The values below are lattice parameter a and band gap of 10 crystals of space group P3m1 that contain carbon, computed with r2SCAN+D3(BJ) as implemented in VASP.

| crystal | a (Å) | band gap (eV) |
|---|---|---|
| Ge11C | 3.900 | 0.0 |
| Si5Ge4C3 | 3.640 | 0.0 |
| GeSn2C | 3.903 | 0.0 |
| Si2GeC | 3.433 | 0.0 |
| Ge3C | 3.615 | 0.0 |
| Ge2PbC3 | 3.392 | 0.0 |
| Si2PbC3 | 3.283 | 0.6 |
| Si2SnC3 | 3.238 | 1.0 |
| Si2GeC3 | 3.126 | 1.6 |
| GeSiC2 | 3.146 | 2.6 |

Most crystals with a larger band gap show a smaller lattice parameter a, although the pattern is not strict. Compare GeSiC2 and Si2GeC3: the band gap is 2.6 eV for GeSiC2 and 1.6 eV for Si2GeC3, yet the lattice parameter a of GeSiC2, 3.146 Å, is larger than that of Si2GeC3, 3.126 Å.